Ionisation energy, electron affinity and minimum direct gap of films with (11-20) faces

For 7 films with (11-20) faces, the ionisation energy, electron affinity and minimum direct gap below were calculated with r2SCAN+D3(BJ) using VASP 6.6.1. Geometries come from a prior relaxation with PBE.

```json
[
  {"crystal": "Li4BrCl3(11-20)", "crystal structure": "R-3m", "film": "9.3 Å", "ionisation energy (eV)": 6.667, "electron affinity (eV)": 1.329, "minimum direct gap (eV)": 5.337},
  {"crystal": "Mg2SeS(11-20)", "crystal structure": "P3m1", "film": "10.4 Å", "ionisation energy (eV)": 6.611, "electron affinity (eV)": 2.966, "minimum direct gap (eV)": 3.645},
  {"crystal": "MgO(11-20)", "crystal structure": "P6_3/mmc", "film": "8.8 Å", "ionisation energy (eV)": 5.536, "electron affinity (eV)": 1.940, "minimum direct gap (eV)": 3.596},
  {"crystal": "MgCd4Se5(11-20)", "crystal structure": "R3m", "film": "6.5 Å", "ionisation energy (eV)": 5.988, "electron affinity (eV)": 3.953, "minimum direct gap (eV)": 2.035},
  {"crystal": "Al4SbAsP2(11-20)", "crystal structure": "R3m", "film": "8.1 Å", "ionisation energy (eV)": 5.396, "electron affinity (eV)": 4.223, "minimum direct gap (eV)": 1.485},
  {"crystal": "CdHgSeS(11-20)", "crystal structure": "–", "film": "9 Å, S at the surface", "ionisation energy (eV)": 5.960, "electron affinity (eV)": 4.540, "minimum direct gap (eV)": 1.420},
  {"crystal": "Li3As(11-20)", "crystal structure": "P6/mmm", "film": "11.3 Å", "ionisation energy (eV)": 4.099, "electron affinity (eV)": 2.950, "minimum direct gap (eV)": 1.260}
]
```

A higher ionisation energy tends to go with a larger minimum direct gap. The tendency fails for MgCd4Se5(11-20) compared with MgO(11-20): ionisation energy 5.988 eV against 5.536 eV, yet minimum direct gap 2.035 eV against 3.596 eV, so its minimum direct gap is smaller despite its higher ionisation energy.

Li4BrCl3(11-20) and Mg2SeS(11-20) are close in ionisation energy, at 6.667 eV and 6.611 eV, yet far apart in minimum direct gap, at 5.337 eV and 3.645 eV. The 3 crystals that contain selenium have a mean ionisation energy of 6.186 eV, the others one of 5.425 eV. Of these crystals, Li4BrCl3(11-20) has the highest ionisation energy, at 6.667 eV, and Li3As(11-20) the lowest ionisation energy, at 4.099 eV.